The values in the table come from PBEsol calculations in the unnamed plane-wave code and give the degree of spin polarisation near the Fermi level and maximum atomic spin moment of 12 crystals of space group Cmmm. Unlike the other values, the mean atomic mass follows from the formula and requires no calculation.

| crystal | mean atomic mass (u) | degree of spin polarisation (%) | max. spin moment of an atom (μB) |
|---|---|---|---|
| TiVO4 | 27.1 | 97 | 0.730 |
| MnCrO4 | 28.5 | 69 | 2.119 |
| Mn2AlB2 | 31.7 | 21 | 0.343 |
| AlFe2B2 | 32.1 | 11 | 1.163 |
| TiTaO4 | 48.8 | 39 | 0.310 |
| TaVO4 | 49.3 | 89 | 1.361 |
| ZrHfV2N4 | 53.5 | 36 | 0.709 |
| Mn7Co | 55.4 | 71 | 2.008 |
| Fe7Ni | 56.2 | 14 | 2.469 |
| Fe5Ni | 56.3 | 14 | 2.342 |
| Fe7Pt | 73.2 | 11 | 2.651 |
| Fe2NiPt | 91.4 | 38 | 2.692 |

Fe2NiPt has the largest maximum atomic spin moment in the table, 2.692 μB, and TiTaO4 has the smallest, 0.310 μB. On the whole, the maximum atomic spin moment rises with the mean atomic mass, with some exceptions.

The tendency does not hold for ZrHfV2N4 and MnCrO4. With 53.5 u against 28.5 u, ZrHfV2N4 has the higher mean atomic mass, yet its maximum atomic spin moment is smaller: 0.709 μB against 2.119 μB. Splitting the table, we find a mean maximum atomic spin moment of 2.501 μB for the 3 crystals that contain nickel and of 1.266 μB for the rest.